**Zinc-doped crystals that contain nitrogen compared by change in volume per atom, maximum gap near the Fermi level and distance to the site's neighbours**

The following table gives calculated change in volume per atom, maximum gap near the Fermi level and distance to the site's neighbours for 15 zinc-doped crystals that contain nitrogen. The calculations used r2SCAN and were carried out in the unnamed plane-wave code.

| crystal | crystal structure | defect | change in volume (%) | max. gap near the Fermi level (eV) | mean distance to neighbours (Å) |
|---|---|---|---|---|---|
| Si3N4 | P31c | Zn-doped, cell of 28 atoms | 2.62 | 4.62 | 1.922 |
| BN | zinc blende | Zn-doped, cell of 54 atoms | 3.04 | 4.47 | 1.809 |
| AgBC4N4 | P-43m | Zn-doped, cell of 40 atoms | 4.82 | 4.37 | 1.987 |
| Al3BN4 | Cmc2_1 | Zn-doped, cell of 48 atoms | 0.48 | 4.04 | 1.968 |
| GaAlN2 | P3m1 | Zn-doped, cell of 32 atoms | 0.25 | 3.02 | 1.989 |
| Al2GaInN4 | P-42m | Zn-doped, +1% biaxial strain in the (001) plane, cell of 32 atoms | 0.61 | 2.20 | 2.054 |
| MgGa2GeN4 | I-4 | Zn-doped, cell of 40 atoms | 0.33 | 2.19 | 2.003 |
| Al5In3N8 | Pm | Zn-doped, cell of 32 atoms | -1.65 | 2.18 | 2.032 |
| Sc3Ga2InN6 | Cm | Zn-doped, cell of 24 atoms | 0.57 | 1.83 | 2.224 |
| Sc4Al2GaInN8 | P2/m | Zn-doped, cell of 32 atoms | 1.09 | 1.36 | 2.235 |
| Ga3InN4 | P6_3mc | Zn-doped, cell of 32 atoms | 0.28 | 1.36 | 2.016 |
| Al2Ga4P5N | C2 | Zn-doped, cell of 36 atoms | -0.04 | 1.14 | 2.068 |
| Ca2Mg4AsN3 | Cm | Zn-doped, cell of 30 atoms | 1.22 | 0.91 | 2.452 |
| AlIn3N4 | Pm | Zn-doped, cell of 32 atoms | 0.95 | 0.73 | 2.086 |
| Al6C3N2 | R-3m | Zn-doped, cell of 44 atoms | 0.50 | 0.51 | 2.093 |

The distance to the site's neighbours spans a range from 1.809 Å for Zn-doped BN up to 2.452 Å for Zn-doped Ca2Mg4AsN3. Sorting by maximum gap near the Fermi level and by distance to the site's neighbours gives broadly opposite orders, since crystals with a larger maximum gap near the Fermi level tend to have a smaller distance to the site's neighbours.

A counterexample: Zn-doped Sc3Ga2InN6 (maximum gap near the Fermi level 1.83 eV, distance to the site's neighbours 2.224 Å) and Zn-doped Al2Ga4P5N (maximum gap near the Fermi level 1.14 eV, distance to the site's neighbours 2.068 Å). The maximum gap near the Fermi level of Zn-doped Sc3Ga2InN6 is larger, yet its distance to the site's neighbours is larger. Splitting the table by whether the crystals contain boron gives a mean distance to the site's neighbours of 1.921 Å for those 3 crystals and 2.098 Å for the rest.